### Crystals that contain silicon: volume per atom, formation energy and density

Calculated values of volume per atom, formation energy and density are reported here for 7 crystals that contain silicon. All calculations used LAK as implemented in VASP.

| crystal | volume per atom (Å³) | formation energy (eV/atom) | density (g/cm³) |
|---|---|---|---|
| La2ZnSiO6 (R-3) | 11.59 | −3.177 | 6.70 |
| ThSiO4 (I4_1/amd) | 13.69 | −3.733 | 6.55 |
| NbSiC2 (P3m1) | 12.42 | −0.082 | 4.85 |
| FeNiSi4 (P4/mmm) | 12.99 | −0.046 | 4.83 |
| Si3Ge5Sn2 (Imm2) | 25.16 | 0.083 | 4.52 |
| SiGe (R-3m) | 22.05 | 0.033 | 3.79 |
| Si2GeC (P-4m2) | 15.52 | 0.329 | 3.77 |

The data show a tendency for formation energy to decrease as density increases: entries with a higher density mostly have a lower formation energy. The tendency does not hold for La2ZnSiO6 compared with ThSiO4. With density values of 6.70 g/cm³ and 6.55 g/cm³, their formation energies are −3.177 eV/atom and −3.733 eV/atom, so the formation energy of La2ZnSiO6 is higher. Separating the 3 crystals that contain germanium from the others gives mean formation energies of 0.148 eV/atom and −1.760 eV/atom, respectively. The formation energy ranges from −3.733 eV/atom for ThSiO4 to 0.329 eV/atom for Si2GeC.